Calculated formation energy and lattice parameter a for crystals of space group Pmm2 that contain selenium

We calculated the formation energy and lattice parameter a of 12 crystals of space group Pmm2 that contain selenium with LDA, using CP2K, and list them in the table. The mean atomic mass needs no calculation of the crystal, since it follows from the formula alone.

```
crystal       formation energy (eV/atom)  a (Å)  mean atomic mass (u)
Hg4Te3Se                           -0.15   4.52                158.02
SnPbTeSe                           -0.34   4.32                133.12
CdHgTeSe                           -0.30   4.44                129.89
Cd2Sn2TeSe2S                       -0.38   4.09                 97.48
Cd6Te2SeS3                         -0.52   4.30                 92.07
Cd4TeSeS2                          -0.54   4.26                 90.04
MgCdTeSe                           -0.70   4.42                 85.82
Zn6Te2SeS3                         -0.68   3.97                 68.55
MgCdSeS                            -0.94   4.16                 61.94
TiSiSe2                            -0.49   3.44                 58.47
MgZnSeS                            -1.03   3.94                 50.18
MgMnSeS                            -0.82   4.03                 47.57
```

Among these crystals, TiSiSe2 has the smallest lattice parameter a, 3.44 Å, and Hg4Te3Se the largest, 4.52 Å. On the whole, the mean atomic mass is higher where the lattice parameter a is larger, although the rule is not strict. Not every pair fits, however. Compared with Cd2Sn2TeSe2S, MgCdTeSe has the larger lattice parameter a, 4.42 Å against 4.09 Å, and still its mean atomic mass of 85.82 u is lower than the 97.48 u of Cd2Sn2TeSe2S. The same departure appears when MgMnSeS is set against TiSiSe2, since MgMnSeS has the larger lattice parameter a of the two (4.03 Å versus 3.44 Å) while its mean atomic mass is lower, at 47.57 u as opposed to 58.47 u. If we separate the 8 crystals that contain tellurium from the rest, their mean lattice parameter a is 4.29 Å, compared with 3.89 Å for the rest.